**The lattice parameter c, lattice parameter b and transverse speed of sound of crystals of space group Pnnm**

For 8 crystals of space group Pnnm, the lattice parameter c, lattice parameter b and transverse speed of sound come from calculations with r2SCAN in the unnamed plane-wave code. The table collects them.

```
crystal  c (Å)   b (Å)  transverse speed of sound (km/s)
FeTe2    3.881  6.2460                               3.1
FeSe2    3.583  5.7593                               3.8
FeS2     3.379  5.4005                               5.3
OsAs2    3.041  6.2081                               3.5
RuAs2    3.001  6.2022                               3.8
PtGe2    2.954  6.2311                               2.4
FeAs2    2.873  5.9661                               4.1
PtSi2    2.820  6.0484                               3.0
```

The transverse speed of sound is highest for FeS2 (5.3 km/s) and lowest for PtGe2 (2.4 km/s). Crystals with a higher transverse speed of sound mostly have a smaller lattice parameter b. OsAs2 and PtSi2 break the tendency. With 3.5 km/s, OsAs2 has a higher transverse speed of sound than PtSi2, which has 3.0 km/s. Yet the lattice parameter b of OsAs2, 6.2081 Å, is larger than that of PtSi2, 6.0484 Å.